### Calculated density and mean nearest-neighbour distance for crystals of space group Pm-3m that contain oxygen

For 10 crystals of space group Pm-3m that contain oxygen, density and mean nearest-neighbour distance were computed at the SevenNet-l3i5+D3(BJ) level with SevenNet, as listed below. Unlike the other columns, mean atomic mass follows directly from the formula.

```
crystal	density (g/cm³)	mean nearest-neighbour distance (Å)	mean atomic mass (u)
Na3AgO	3.184	2.518	39
SrMg3O4	3.919	2.283	28
Mg3ZnO4	4.422	2.118	25
Sr3MgO4	4.668	2.500	44
Na3AuO	5.034	2.453	56
Ba7CaZr8O24	5.840	2.281	53
MgZn3O4	6.010	2.142	36
Ba7CaSn8O24	6.795	2.242	58
Ba7CaPb8O24	7.867	2.331	76
Ba7CaHf8O24	8.062	2.253	70
```

A higher mean atomic mass tends to go with a higher density in this set. Compare Na3AgO with Mg3ZnO4: mean atomic mass 39 u and 25 u, density 3.184 g/cm³ and 4.422 g/cm³. Here the higher mean atomic mass comes with the lower density. The heavier atoms of Na3AgO do not make it denser than Mg3ZnO4. Each atom in Na3AgO occupies 20.1 Å³, against 9.5 Å³ in Mg3ZnO4, and density is mean atomic mass over volume per atom.